In this exercise we look at 7 point defects in crystals that contain magnesium. For each one, the maximum gap near the Fermi level and outward shift of the neighbours were calculated with PBEsol, using VASP 6.6.1.

\begin{tabular}{lrrrr}
\hline
crystal & crystal structure & defect & max. gap near the Fermi level (eV) & mean outward shift of neighbours (Å) \\
\hline
MgGeO3 & R-3 & Mg vacancy, cell of 39 atoms & 3.73 & 0.09 \\
Mg2GeO4 & Imma & Mg vacancy (site 1 of 3), cell of 27 atoms & 3.21 & 0.09 \\
MgCO3 & R-3c & C vacancy, cell of 29 atoms & 2.94 & -0.06 \\
Mg3Zn2O5 & R-3m & Mg vacancy (site 2 of 2), cell of 39 atoms & 2.71 & 0.13 \\
MgV2O6 & C2/m & O vacancy (3-fold site), cell of 26 atoms & 2.19 & 0.15 \\
MgGa2GeN4 & Pmm2 & Mg-on-Ge antisite, cell of 32 atoms & 1.73 & 0.14 \\
MgZnCd2O4 & Pm & Cd vacancy (site 2 of 2), cell of 31 atoms & 0.74 & 0.20 \\
\hline
\end{tabular}

As a rule, a larger outward shift of the neighbours tends to come with a smaller maximum gap near the Fermi level in this table, though not in every case. Compare the Mg vacancy in MgGeO3 and the C vacancy in MgCO3. The Mg vacancy in MgGeO3 has the larger outward shift of the neighbours, 0.09 Å against −0.06 Å. But its maximum gap near the Fermi level, 3.73 eV, is larger than the 2.94 eV of the C vacancy in MgCO3.